## Calculated minimum direct gaps of crystals of two elements

In ABINIT, with PBE+D3, the minimum direct gaps were calculated for 12 crystals of two elements, and the table reports the results. The crystal structures had been relaxed with PBEsol before these calculations. From the formula alone follows the mean atomic mass, which is therefore not a calculated quantity.

```
crystal             mean atomic mass (u)  minimum direct gap (eV)
SiO2 (Ima2)                         20.0                     5.94
SiO2 (P3_221)                       20.0                     6.13
MgO (rock salt)                     20.2                     4.78
AlP (wurtzite)                      29.0                     2.41
MgS2 (R-3m)                         29.5                     1.09
SnO2 (Imma)                         50.2                     1.81
Sn3N4 (I-43d)                       58.9                     0.36
SnC (P6_3mc)                        65.4                     0.87
RbBr (rock salt)                    82.7                     4.37
Te2Se7 (P1)                         89.8                     0.25
CdTe (zinc blende)                 120.0                     0.75
Ba3Sn2 (P4_32_12)                  129.9                     0.59
```

The largest minimum direct gap in the table belongs to SiO2 (P3_221) (6.13 eV), the smallest to Te2Se7 (0.25 eV). In general, a larger minimum direct gap goes with a lower mean atomic mass in this table. With a minimum direct gap of 4.37 eV, RbBr exceeds MgS2 (1.09 eV) in this respect, yet the mean atomic mass of RbBr, 82.7 u, is higher than that of MgS2, 29.5 u. Of the entries, 4 contain oxygen, and their mean minimum direct gap is 4.67 eV, compared with 1.34 eV for the remaining crystals.